# Computed maximum shift of a host atom and outward shift of the neighbours of point defects in crystals that contain nickel

For 8 point defects in crystals that contain nickel, the maximum shift of a host atom and outward shift of the neighbours given below were computed with UPET 0.3.1 at the PET-OMAD-S level.

```json
[
  {"crystal": "Ti2NiPtSi2", "crystal structure": "Pmn2_1", "defect": "Si vacancy (next to 3 Ni, 1 Pt and 5 Ti), cell of 23 atoms", "max. shift of a host atom (Å)": 0.2, "mean outward shift of neighbours (Å)": -0.065},
  {"crystal": "Co2NiSi6", "crystal structure": "P-3m1", "defect": "Co vacancy, cell of 35 atoms", "max. shift of a host atom (Å)": 0.2, "mean outward shift of neighbours (Å)": -0.058},
  {"crystal": "Ni3Cu2AgSn2", "crystal structure": "Cmmm", "defect": "Sn-on-Cu antisite (next to 8 Ni and 4 Sn), cell of 32 atoms", "max. shift of a host atom (Å)": 0.2, "mean outward shift of neighbours (Å)": 0.051},
  {"crystal": "CoNiSi4", "crystal structure": "R-3m", "defect": "Si-on-Ni antisite, cell of 24 atoms", "max. shift of a host atom (Å)": 0.1, "mean outward shift of neighbours (Å)": 0.094},
  {"crystal": "NiSi", "crystal structure": "Pnma", "defect": "Si-on-Ni antisite, cell of 32 atoms", "max. shift of a host atom (Å)": 0.1, "mean outward shift of neighbours (Å)": 0.046},
  {"crystal": "In3Ni2", "crystal structure": "P-3m1", "defect": "In vacancy (6-fold site), cell of 29 atoms", "max. shift of a host atom (Å)": 0.2, "mean outward shift of neighbours (Å)": 0.062},
  {"crystal": "SrZrNi4P4", "crystal structure": "C2/m", "defect": "Ni-on-P antisite (site 1 of 2), cell of 30 atoms", "max. shift of a host atom (Å)": 0.1, "mean outward shift of neighbours (Å)": 0.060},
  {"crystal": "NiRu", "crystal structure": "R-3m", "defect": "Ni-on-Ru antisite, cell of 32 atoms", "max. shift of a host atom (Å)": 0.0, "mean outward shift of neighbours (Å)": -0.018}
]
```

For the crystals listed, the outward shift of the neighbours shows no evident dependence on the maximum shift of a host atom. Among the crystals considered, the Si-on-Ni antisite in CoNiSi4 has the largest outward shift of the neighbours (0.094 Å), while the Si vacancy in Ti2NiPtSi2 has the smallest (−0.065 Å).